## Computed density of states near the Fermi level, longitudinal speed of sound and Debye temperature for crystals of two elements

The table lists the density of states near the Fermi level, longitudinal speed of sound and Debye temperature of 12 crystals of two elements, calculated with vdW-DF-cx in SIESTA 5.4.2.

\begin{tabular}{lrrr}
\hline
crystal & DOS within 0.2 eV of the Fermi level (states/eV per atom) & longitudinal speed of sound (km/s) & elastic Debye temperature (K) \\
\hline
ZrN (rock salt) & 0.33 & 8.112 & 672 \\
YAl3 (Cu3Au type) & 0.32 & 6.677 & 511 \\
VFe (CsCl type) & 1.35 & 6.618 & 440 \\
NbRh3 (Cu3Au type) & 0.57 & 6.563 & 511 \\
TaRh3 (Cu3Au type) & 0.54 & 6.066 & 470 \\
HfN (rock salt) & 0.30 & 5.964 & 496 \\
Zn6Mo (Fm-3m) & 0.72 & 4.918 & 350 \\
ScGa3 (Cu3Au type) & 0.41 & 4.725 & 338 \\
YPt3 (Cu3Au type) & 0.66 & 4.342 & 294 \\
Rh2Bi (antifluorite) & 0.51 & 3.888 & 196 \\
PbSe (NiAs type) & 0.03 & 3.234 & 187 \\
YPb3 (Cu3Au type) & 0.59 & 2.614 & 119 \\
\hline
\end{tabular}

Crystals with a higher Debye temperature tend to have a higher longitudinal speed of sound as well. The trend does not hold for HfN relative to VFe. The Debye temperature is higher for HfN (496 K) than for VFe (440 K), while the longitudinal speed of sound is lower for HfN (5.964 km/s) than for VFe (6.618 km/s). The Debye temperature ranges from 119 K for YPb3 to 672 K for ZrN.